For 6 crystals of space group Pnnm that contain sulfur, lattice parameter c, minimum direct gap and mean nearest-neighbour distance were calculated with PBEsol using the unnamed plane-wave code. The results are given below. The mean atomic mass is not a calculated result. It follows from the chemical formula.

| crystal | c (Å) | minimum direct gap (eV) | mean nearest-neighbour distance (Å) | mean atomic mass (u) |
|---|---|---|---|---|
| AlS | 3.6007 | 1.9 | 2.30 | 29.52 |
| Bi2SO2 | 3.8193 | 1.1 | 2.45 | 96.40 |
| FeS2 | 3.3444 | 1.3 | 2.19 | 39.99 |
| InS | 3.9514 | 1.5 | 2.52 | 73.44 |
| MgNb2S4 | 3.3466 | 0.9 | 2.47 | 48.34 |
| GaS | 3.6322 | 2.2 | 2.32 | 50.89 |

Lattice parameter c and mean atomic mass tend to move together here. Crystals with a larger lattice parameter c mostly show a higher mean atomic mass. Compared with FeS2, AlS has a larger lattice parameter c (3.6007 Å against 3.3444 Å) but a lower mean atomic mass (29.52 u against 39.99 u), contrary to the tendency. Along the series AlS 3.6007 Å, GaS 3.6322 Å, InS 3.9514 Å, where one element moves down its group, the lattice parameter c rises at each step. Of all entries, InS shows the largest lattice parameter c (3.9514 Å) and FeS2 the smallest (3.3444 Å).